## Lead-doped crystals: distance to the site's neighbours and change in volume per atom

Calculations with PBEsol in Quantum ESPRESSO provide the distance to the site's neighbours and change in volume per atom of the 13 lead-doped crystals gathered in the table below.

\begin{tabular}{lrrrr}
\hline
crystal & crystal structure & defect & mean distance to neighbours (Å) & change in volume (\%) \\
\hline
AlIn2AsN2 & Pm & Pb-doped, cell of 24 atoms & 2.5116 & 7.271 \\
TaB2 & P6/mmm & Pb-doped, cell of 24 atoms & 2.5574 & 5.541 \\
Al3InO6 & R3 & Pb-doped, cell of 40 atoms & 2.2469 & 5.316 \\
MoN & P6\_3/mmc & Pb-doped, cell of 32 atoms & 2.3642 & 3.332 \\
Al2In3P5 & R3m & Pb-doped, cell of 30 atoms & 2.7260 & 2.494 \\
ZrTe & NiAs type & Pb-doped, cell of 36 atoms & 3.0689 & 2.266 \\
GaIn2As2P & P3m1 & Pb-doped, cell of 24 atoms & 2.7172 & 1.724 \\
In3SbAsP & P3m1 & Pb-doped, cell of 24 atoms & 2.8336 & 1.573 \\
ScN & rock salt & Pb-doped, cell of 32 atoms & 2.3075 & 1.513 \\
Ca2AlCd2As & P-6 & Pb-doped, cell of 36 atoms & 3.0852 & 1.312 \\
GaIn3N4 & P-43m & Pb-doped, cell of 32 atoms & 2.2114 & 1.289 \\
AlGa2InO6 & R3 & Pb-doped, cell of 40 atoms & 2.3136 & 1.235 \\
Ba2AgSb & Heusler & Pb-doped, cell of 32 atoms & 3.5854 & 0.194 \\
\hline
\end{tabular}

- No clear connection between the distance to the site's neighbours and the change in volume per atom can be made out in this table.
- A mean distance to the site's neighbours of 2.3487 Å is found for the 4 crystals that contain nitrogen, and of 2.7927 Å for the rest.
- Of the crystals listed, Pb-doped Ba2AgSb has the largest distance to the site's neighbours, 3.5854 Å, and Pb-doped GaIn3N4 the smallest, at 2.2114 Å.
- Pb-doped Al3InO6, with a distance to the site's neighbours of 2.2469 Å, and Pb-doped GaIn3N4, with 2.2114 Å, are hardly to be told apart by this measure, but their changes in volume per atom, 5.316 % and 1.289 %, are clearly different.